## Band gaps in crystals that contain silicon

This table covers 12 crystals that contain silicon. It gives their band gaps, calculated with HSE03. The program was VASP. The atomic positions and cells were relaxed with PBE before this step. The mean atomic mass is taken directly from the formula. Some of these crystals exist only as calculations. Whether all of them can be made is not shown here.

| crystal | structure | band gap (eV) | mean atomic mass (u) |
|---|---|---|---|
| SiGe | Pmm2 | 0.9 | 50.36 |
| Si3Sn | P-3m1 | 0.3 | 50.74 |
| Ti3Pt3SiGe2 | C222 | 1.5 | 100.24 |
| HfTiSi2O8 | Immm | 2.7 | 34.21 |
| TiSiO4 | P2 | 5.2 | 23.32 |
| SnSiO4 | Cmmm | 3.3 | 35.13 |
| Li4SiCO6 | C2 | 5.3 | 13.65 |
| ZrPtSi | half-Heusler | 1.6 | 104.80 |
| Si3Ge | P2_1/m | 0.7 | 39.22 |
| MgGa2SiO6 | P-6m2 | 1.6 | 28.78 |
| SiGe3O8 | C2/m | 3.5 | 31.16 |
| TiSi2C3 | P6_3mc | 1.7 | 23.34 |

The band gap ranges from 0.3 eV for Si3Sn to 5.3 eV for Li4SiCO6. In most cases a larger band gap goes with a lower mean atomic mass. This is a tendency, not a law.

Not every pair fits. For ZrPtSi the band gap is 1.6 eV and the mean atomic mass is 104.80 u. For Si3Ge they are 0.7 eV and 39.22 u. The mean atomic mass of ZrPtSi is higher, although its band gap is larger. The tendency also fails for SnSiO4 compared with MgGa2SiO6. SnSiO4 has the larger band gap (3.3 eV against 1.6 eV). Its mean atomic mass is nevertheless higher (35.13 u against 28.78 u). Of the crystals listed, 6 contain oxygen. Mean band gap: 3.6 eV. Mean for the remainder: 1.1 eV.